The table below lists the elastic constant C12 and band gap of 16 crystals that contain indium, all calculated with PBE+D4 in CP2K.

<table>
<tr><th>crystal</th><th>C12 (GPa)</th><th>band gap (eV)</th></tr>
<tr><td>InN (zinc blende)</td><td>110</td><td>0.00</td></tr>
<tr><td>GaInN2 (P3m1)</td><td>101</td><td>0.26</td></tr>
<tr><td>InBPN (P3m1)</td><td>67</td><td>0.00</td></tr>
<tr><td>InP (zinc blende)</td><td>52</td><td>0.55</td></tr>
<tr><td>InP (wurtzite)</td><td>48</td><td>0.61</td></tr>
<tr><td>Al2InAs3 (P3m1)</td><td>42</td><td>0.82</td></tr>
<tr><td>NaCaIn3P4 (P-43m)</td><td>38</td><td>0.59</td></tr>
<tr><td>In3SbP2 (P3m1)</td><td>38</td><td>0.00</td></tr>
<tr><td>NaSrIn3P4 (P-43m)</td><td>37</td><td>0.34</td></tr>
<tr><td>AlIn2Sb2P (P3m1)</td><td>36</td><td>0.00</td></tr>
<tr><td>InSbSe3 (R3m)</td><td>35</td><td>0.35</td></tr>
<tr><td>In4SbAsP2 (P-4m2)</td><td>30</td><td>0.00</td></tr>
<tr><td>In3AsP2 (I-4m2)</td><td>28</td><td>0.19</td></tr>
<tr><td>In2SeS (P-6m2)</td><td>25</td><td>0.37</td></tr>
<tr><td>GaInSe2 (P-6m2)</td><td>24</td><td>0.32</td></tr>
<tr><td>In4TeSe2S (P3m1)</td><td>20</td><td>0.23</td></tr>
</table>

- The table spans elastic constant C12 values from 20 GPa for In4TeSe2S up to 110 GPa for InN.
- For these crystals, band gap and elastic constant C12 do not follow each other in any clear way.
- A mean elastic constant C12 of 93 GPa applies to the 3 crystals that contain nitrogen, against 35 GPa for all other entries.